### Minimum direct gaps for crystals that contain tantalum

Below are the minimum direct gaps of 8 crystals that contain tantalum. These were computed, not measured. We used PBEsol as run in GPAW. The geometries came from an earlier relaxation with LDA. The mean atomic mass came from the formula alone, not from the calculations.

| crystal | structure | minimum direct gap (eV) | mean atomic mass (u) |
|---|---|---|---|
| TaGaO4 | P1 | 4.074 | 52.44 |
| Ba3SrTa2O9 | P-3m1 | 3.540 | 67.03 |
| TaGaO4 | C2 | 3.493 | 52.44 |
| NaTaO3 | cubic perovskite | 3.001 | 50.39 |
| TaNbO5 | Pm | 2.461 | 50.55 |
| TaSbO5 | Pm | 2.232 | 54.67 |
| Ta2VSbO10 | Pm | 1.291 | 49.61 |
| Ta2NbVO10 | Pm | 1.224 | 47.55 |

Mean atomic mass and minimum direct gap tended to rise together. A higher mean atomic mass usually came with a larger minimum direct gap. An exception appeared with TaSbO5. Its mean atomic mass of 54.67 u exceeded the 50.39 u of NaTaO3. Its minimum direct gap of 2.232 eV was nonetheless smaller than that of NaTaO3, which was 3.001 eV.